## Data for crystals of three elements: calculated maximum zone-centre phonon frequency without LO shift, electronic permittivity and minimum direct gap

We calculated the maximum zone-centre phonon frequency without LO shift, electronic permittivity and minimum direct gap of 12 crystals of three elements with LDA. The calculations were run in VASP 6.6.1, and the results are collected in the table below.

| crystal | max. phonon at Γ, no LO shift (cm⁻¹) | electronic relative permittivity | minimum direct gap (eV) |
|---|---|---|---|
| LaYO3 (P-3m1) | 553 | 4.8 | 3.7 |
| GaAl3N4 (P-43m) | 718 | 4.8 | 3.4 |
| YClO (P4/nmm) | 537 | 4.5 | 4.7 |
| SiGe5N8 (I-4) | 882 | 5.4 | 2.5 |
| Mg3ZnS4 (P4/mmm) | 330 | 6.6 | 1.6 |
| InAlN2 (P-6m2) | 681 | 6.2 | 1.5 |
| ZrHfO4 (P-4m2) | 672 | 5.4 | 4.3 |
| Li3ClO (Pm-3m) | 603 | 3.3 | 4.7 |
| MgZnSe2 (R3m) | 303 | 6.1 | 1.6 |
| Zr3HfO8 (C222) | 808 | 4.4 | 4.0 |
| TiGeO3 (cubic perovskite) | 607 | 9.7 | 2.1 |
| Li2TeO3 (Cc) | 715 | 4.1 | 3.1 |

As a rule, crystals with a higher electronic permittivity have a smaller minimum direct gap, though the tendency is not strict. ZrHfO4 and Li2TeO3 show an exception. The electronic permittivity is higher for ZrHfO4 (5.4, against 4.1 for Li2TeO3), yet the minimum direct gap of ZrHfO4 is larger: 4.3 eV against 3.1 eV.

The same departure from the tendency also appears for TiGeO3 and InAlN2: the electronic permittivity of TiGeO3 is higher (9.7 versus 6.2), but its minimum direct gap is larger, at 2.1 eV compared with 1.5 eV. Averaged over the 7 crystals that contain oxygen, the minimum direct gap is 3.8 eV, compared with 2.1 eV for the rest.